## Calculated values for crystals of space group R3m that contain selenium: minimum direct gaps

Here we turn to 15 crystals of space group R3m that contain selenium. Their minimum direct gaps, as listed in the table, come from calculations with mBJ performed in VASP 6.6.1. For the structures themselves, a prior relaxation with PBE was used. Strictly speaking, the mean atomic mass is not an outcome of the calculations but a consequence of the composition given by the formula.

```
crystal      minimum direct gap (eV)  mean atomic mass (u)
Zn5Te3Se2                      1.768                    87
Zn2TeSe                        1.809                    84
Cd5Te3Se2                      1.276                   110
Mg5Te3Se2                      2.844                    66
MgZnSe2                        2.974                    62
CdHgTeSe                       0.544                   130
Mg2Cd3Te4Se                    1.609                    98
CdPbTeSe                       1.428                   132
Mg2Hg3SeS4                     1.346                    86
Mg2Zn5SeS6                     3.295                    46
Hf4SeS7                        1.394                    85
Sn4SeS7                        1.747                    65
NaBiTeSe                       1.905                   110
Zn4TeSeS2                      1.580                    67
HgPbTeSe                       0.932                   154
```

The largest minimum direct gap in the table, 3.295 eV, belongs to Mg2Zn5SeS6, whereas CdHgTeSe has the smallest, 0.544 eV. Where the minimum direct gap is larger, the mean atomic mass is usually lower. The tendency is not without exceptions. Thus NaBiTeSe has a larger minimum direct gap than Zn4TeSeS2 (1.905 eV against 1.580 eV), yet its mean atomic mass is higher: 110 u compared with 67 u. Another departure concerns Mg2Cd3Te4Se, whose minimum direct gap of 1.609 eV is larger than the 1.394 eV of Hf4SeS7. Even so, the mean atomic mass of Mg2Cd3Te4Se (98 u) is higher than that of Hf4SeS7 (85 u). Of the crystals listed, 3 contain mercury. Their mean minimum direct gap is 0.941 eV, against 1.969 eV for the remainder.